The table lists the maximum shift of a host atom, defect formation energy and outward shift of the neighbours of 7 point defects in crystals that contain tantalum. All values were calculated with PBE+D3(BJ) in VASP.

```
crystal,crystal structure,defect,max. shift of a host atom (Å),defect formation energy (eV),mean outward shift of neighbours (Å)
TaMo3Se2S6,P3m1,"Mo vacancy (site 3 of 3), cell of 35 atoms",0.3,6.76,0.105
ZrHfTa2S8,P2/m,"S vacancy (next to 2 Hf and 1 Ta), cell of 23 atoms",0.0,4.00,0.000
HfTaSe2S2,Pm,"S vacancy (next to 1 Hf and 2 Ta), cell of 23 atoms",0.4,3.24,0.413
HfTaSe4,P-6m2,"Se vacancy (next to 3 Ta), cell of 23 atoms",0.6,2.53,0.261
TaSbSe2S2,P-6m2,"Sb-on-Se antisite, cell of 24 atoms",0.5,1.08,0.215
Ta2Se3S,P3m1,"S-on-Se antisite (site 3 of 3), cell of 24 atoms",0.0,-0.55,-0.031
TaW3Se8,Pmm2,"Ta-on-W antisite (site 1 of 3), cell of 24 atoms",0.1,-0.67,0.029
```

In most cases, a larger outward shift of the neighbours goes with a larger maximum shift of a host atom. There may be exceptions. Compare the S vacancy in HfTaSe2S2 with the Se vacancy in HfTaSe4. The outward shift of the neighbours is larger for the S vacancy in HfTaSe2S2 (0.413 Å) than for the Se vacancy in HfTaSe4 (0.261 Å). But the maximum shift of a host atom of the S vacancy in HfTaSe2S2 (0.4 Å) is smaller than that of the Se vacancy in HfTaSe4 (0.6 Å). Taking only the 3 crystals that contain hafnium, the mean outward shift of the neighbours is 0.225 Å. Taking all the others, it is 0.080 Å.

Each defect is neutral. Its energy is for atoms taken from or given to the pure elements.